Calculated density, mean nearest-neighbour distance and formation energy of crystals of space group P2_1/m

For 7 crystals of space group P2_1/m we collect here the density, mean nearest-neighbour distance and formation energy, obtained from calculations with PBE in VASP 6.6.1. The mean atomic mass is included for reference. It comes from the formula, not from the calculations.

```
crystal,mean atomic mass (u),density (g/cm³),mean nearest-neighbour distance (Å),formation energy (eV/atom)
Sc3AlN4,27,4.19,2.18,-1.67
CoNi2IrSi4,60,7.81,2.32,-0.56
Sn3Se2,103,5.77,2.85,-0.19
Sn3S2,84,5.14,2.70,-0.18
CoPdB2,47,8.38,1.98,-0.13
Sn3Te2,122,6.09,3.09,-0.08
BiSb,165,7.89,2.99,0.01
```

- As a rule, crystals with a higher mean atomic mass also tend to have a larger mean nearest-neighbour distance, though the tendency is not strict.
- The tendency breaks down for CoPdB2 and Sc3AlN4: CoPdB2 has the higher mean atomic mass of the two (47 u against 27 u), yet its mean nearest-neighbour distance (1.98 Å) is smaller than that of Sc3AlN4 (2.18 Å).
- Of the crystals in the table, Sn3Te2 has the largest mean nearest-neighbour distance, at 3.09 Å, and CoPdB2 the smallest, at 1.98 Å.
- A clear group trend appears in Sn3S2 2.70 Å, Sn3Se2 2.85 Å, Sn3Te2 3.09 Å, where the mean nearest-neighbour distance increases step by step as one element moves down its group.